Below are Young's modulus and elastic constant C33 of 13 crystals that contain indium. They come from WC calculations run in SIESTA. The formula of each crystal fixes its mean atomic mass. The calculations play no part in it.

| crystal | Young's modulus (GPa) | C33 (GPa) | mean atomic mass (u) |
|---|---|---|---|
| ScInN2 (P4/mmm) | 297 | 300 | 47 |
| TiIn (P4/mmm) | 150 | 153 | 81 |
| AlInAs2 (I-42d) | 84 | 94 | 73 |
| Al2GaInSe6 (R3) | 81 | 117 | 71 |
| In3SbP2 (I-4m2) | 68 | 80 | 88 |
| InAgSe2 (R-3m) | 67 | 98 | 95 |
| In2S3 (R-3c) | 65 | 105 | 65 |
| InAlSb2 (I-42d) | 64 | 72 | 96 |
| In4Sb3P (P-4m2) | 58 | 66 | 107 |
| InSb (wurtzite) | 51 | 84 | 118 |
| InBi (P4/nmm) | 44 | 41 | 162 |
| In2HgTe4 (I-42m) | 40 | 47 | 134 |
| AgInTe2 (I-42d) | 36 | 56 | 119 |

For the elastic constant C33, InBi marks the low end of the table and ScInN2 the high end. The elastic constant C33 and the mean atomic mass tend to move in opposite directions. One exception involves TiIn and In2S3. Of the two, TiIn has the higher elastic constant C33, 153 GPa to 105 GPa. Its mean atomic mass, at 81 u, is higher than the 65 u of In2S3.